### Computed Drude plasma energy and mean nearest-neighbour distance of crystals of two elements

For 9 crystals of two elements, the table gives the Drude plasma energy and mean nearest-neighbour distance that Quantum ESPRESSO 7.5 yields at the PBE level.

```json
[
  {"crystal": "BaCd (CsCl type)", "Drude plasma energy (eV)": 4.441, "mean nearest-neighbour distance (Å)": 3.67},
  {"crystal": "SrCd (CsCl type)", "Drude plasma energy (eV)": 4.813, "mean nearest-neighbour distance (Å)": 3.51},
  {"crystal": "CaCd (CsCl type)", "Drude plasma energy (eV)": 6.072, "mean nearest-neighbour distance (Å)": 3.32},
  {"crystal": "InW (CsCl type)", "Drude plasma energy (eV)": 6.335, "mean nearest-neighbour distance (Å)": 2.88},
  {"crystal": "AlAg (P4/mmm)", "Drude plasma energy (eV)": 8.513, "mean nearest-neighbour distance (Å)": 2.84},
  {"crystal": "Pd3Rh (Cu3Au type)", "Drude plasma energy (eV)": 7.225, "mean nearest-neighbour distance (Å)": 2.77},
  {"crystal": "MnGa (P4/mmm)", "Drude plasma energy (eV)": 5.448, "mean nearest-neighbour distance (Å)": 2.65},
  {"crystal": "GaRu (CsCl type)", "Drude plasma energy (eV)": 7.306, "mean nearest-neighbour distance (Å)": 2.62},
  {"crystal": "NbN (wurtzite)", "Drude plasma energy (eV)": 2.633, "mean nearest-neighbour distance (Å)": 1.98}
]
```

In this table, the Drude plasma energy and the mean nearest-neighbour distance show no clear relation.